We calculated the gap between filled and empty levels, defect formation energy and maximum shift of a host atom of 16 selenium interstitials with PBE+D3(BJ), using VASP, and the results are given below.

| crystal | crystal structure | defect | gap between filled and empty levels (eV) | defect formation energy (eV) | max. shift of a host atom (Å) |
|---|---|---|---|---|---|
| MoSe2 | P6_3/mmc | Se interstitial, cell of 25 atoms | 0.00 | 3.91 | 0.3 |
| Mo4TeSeS6 | P3m1 | Se interstitial, cell of 37 atoms | 0.00 | 1.51 | 1.5 |
| SnSe2 | CdI2 type | Se interstitial, cell of 28 atoms | 0.00 | 2.32 | 0.7 |
| BiSbTe2Se | Pm | Se interstitial, cell of 31 atoms | 0.00 | 1.33 | 0.8 |
| Sn2SeS3 | C2/m | Se interstitial, cell of 25 atoms | 0.00 | 1.74 | 2.1 |
| WMoSe2S2 | P3m1 | Se interstitial, cell of 25 atoms | 0.04 | 3.06 | 1.8 |
| Sb2Se3 | R-3m | Se interstitial, cell of 36 atoms | 0.07 | 2.20 | 1.2 |
| Sb4Te5Se | Cm | Se interstitial, cell of 31 atoms | 0.11 | 1.41 | 1.0 |
| BiSb3Te3Se3 | R3m | Se interstitial, cell of 31 atoms | 0.13 | 1.45 | 0.9 |
| W3Se2S4 | P3m1 | Se interstitial, cell of 37 atoms | 0.35 | 3.16 | 1.7 |
| Se | P3_121 | Se interstitial, cell of 28 atoms | 0.38 | 1.75 | 1.1 |
| ZrSn3Se5S3 | Pm | Se interstitial, cell of 25 atoms | 0.46 | 0.74 | 1.1 |
| WSe2 | P6_3/mmc | Se interstitial, cell of 25 atoms | 0.46 | 4.73 | 1.7 |
| W4TeSe7 | P3m1 | Se interstitial, cell of 37 atoms | 0.59 | 2.21 | 1.0 |
| In2SeS | R3m | Se interstitial, cell of 29 atoms | 0.78 | 1.43 | 1.3 |
| W5Se4S6 | Cm | Se interstitial, cell of 31 atoms | 0.87 | 3.89 | 0.5 |

The mean gap between filled and empty levels was 0.01 eV for the 3 crystals that contain molybdenum, against 0.32 eV for the rest. The gap between filled and empty levels and the defect formation energy did not appear to be related in any clear way here. All defects were treated as neutral, with energies referred to exchange of atoms with the pure elements.